### Computed effective electron mass, effective hole mass and minimum direct gap of crystals that contain yttrium

This file holds effective electron mass, effective hole mass and minimum direct gap for 9 crystals that contain yttrium. The values come from mBJ calculations run in VASP. The crystal structures were relaxed with PBEsol before these calculations. Note on mean atomic mass: it is derived from the formula alone.

| crystal | electron mass (mₑ) | mean atomic mass (u) | hole mass (mₑ) | minimum direct gap (eV) |
|---|---|---|---|---|
| Y2TeSe2 (I-4m2) | 0.3 | 92.7 | 1.2 | 1.19 |
| YAlN2 (P-4m2) | 0.4 | 36.0 | 1.3 | 3.21 |
| YScAl2N4 (P2/m) | 0.4 | 30.5 | 0.6 | 1.66 |
| YScGaN3 (P3m1) | 0.5 | 40.9 | 0.9 | 2.66 |
| LuYO3 (P3m1) | 1.1 | 62.4 | 1.1 | 6.46 |
| YTaO4 (I4_1/amd) | 1.2 | 55.6 | 2.5 | 5.83 |
| YOF (R-3m) | 1.4 | 41.3 | 2.9 | 6.65 |
| YScAl2O6 (Imm2) | 1.9 | 28.4 | 1.5 | 5.02 |
| LaY5Ta2O14 (C2/m) | 2.0 | 53.2 | 2.2 | 4.68 |

Sorting by minimum direct gap roughly sorts by effective electron mass too. Crystals with a larger minimum direct gap mostly have a larger effective electron mass. LuYO3 is an exception. Its minimum direct gap is larger than that of LaY5Ta2O14 (6.46 eV against 4.68 eV). Yet its effective electron mass is smaller: 1.1 mₑ against 2.0 mₑ.

Of the crystals listed, 5 contain oxygen. On average their minimum direct gap is 5.73 eV. The other crystals average 2.18 eV. YOF has the largest minimum direct gap in the table, 6.65 eV. Y2TeSe2 has the smallest minimum direct gap, 1.19 eV.